Calculations with MACE-MPA-0 in MACE gave the minimum optical phonon frequency and Debye temperature of the 12 crystals that contain nickel in this table.

<table>
<tr><th>crystal</th><th>structure</th><th>min. optical phonon at Γ (cm⁻¹)</th><th>elastic Debye temperature (K)</th></tr>
<tr><td>Ni3Au3Sn2</td><td>Pm</td><td>27.06</td><td>171</td></tr>
<tr><td>ZnNiBi2</td><td>P-3m1</td><td>70.98</td><td>196</td></tr>
<tr><td>Hf2VNi</td><td>P4/mmm</td><td>70.10</td><td>269</td></tr>
<tr><td>LiNi3Cu3Ge</td><td>Amm2</td><td>90.11</td><td>341</td></tr>
<tr><td>NiCu6</td><td>C2/m</td><td>104.54</td><td>354</td></tr>
<tr><td>NbAlNiRu</td><td>P4mm</td><td>107.56</td><td>372</td></tr>
<tr><td>NiCu2Ru</td><td>R3m</td><td>84.77</td><td>396</td></tr>
<tr><td>Co2NiPd</td><td>R-3m</td><td>46.23</td><td>410</td></tr>
<tr><td>HfAlNi6</td><td>P4/mmm</td><td>118.12</td><td>445</td></tr>
<tr><td>Co6NiPd</td><td>Pmm2</td><td>95.45</td><td>450</td></tr>
<tr><td>Fe3Co2Ni</td><td>P2/m</td><td>82.34</td><td>455</td></tr>
<tr><td>Co2NiPd</td><td>Cmmm</td><td>60.04</td><td>476</td></tr>
</table>

Across this table, Debye temperature and minimum optical phonon frequency vary without a clear connection. The minimum optical phonon frequency ranges from 27.06 cm⁻¹ for Ni3Au3Sn2 to 118.12 cm⁻¹ for HfAlNi6.